The table below lists the density and lattice parameter a of 9 crystals of space group P3m1 that contain iridium, which I calculated with PET-MAD-S 1.6 in UPET 0.3.1. Note on the mean atomic mass: it follows from the formula and does not depend on the calculations.

\begin{tabular}{lrrr}
\hline
crystal & density (g/cm³) & a (Å) & mean atomic mass (u) \\
\hline
Al12CuAgIr2 & 5.768 & 4.301 & 55.0 \\
Al3CuIr & 7.355 & 4.189 & 67.3 \\
Al3CuIrMo3 & 8.306 & 4.249 & 78.1 \\
AlCuAgIr & 11.232 & 2.796 & 97.7 \\
TiAgIrRu & 12.304 & 2.777 & 112.3 \\
CuAgRhIr & 13.546 & 2.724 & 116.6 \\
CuAgIrRu & 13.546 & 2.716 & 116.2 \\
AgIrRuMo & 13.774 & 2.733 & 124.3 \\
Ir7Si2Ge2 & 15.468 & 4.056 & 140.6 \\
\hline
\end{tabular}

As a rule, though with some exceptions, I find a lower density for crystals whose lattice parameter a is larger. This does not hold for Ir7Si2Ge2 and CuAgRhIr. Although the lattice parameter a of Ir7Si2Ge2 is larger (4.056 Å compared with 2.724 Å), its density of 15.468 g/cm³ is higher than the 13.546 g/cm³ of CuAgRhIr. Of the crystals in the table, Al12CuAgIr2 has the largest lattice parameter a (4.301 Å) and CuAgIrRu the smallest (2.716 Å). I find a mean lattice parameter a of 3.008 Å for the 6 crystals that contain silver, and 4.165 Å for the rest.

Calculations of this kind cannot tell whether every crystal listed here can be synthesised, and some are known only as computed structures.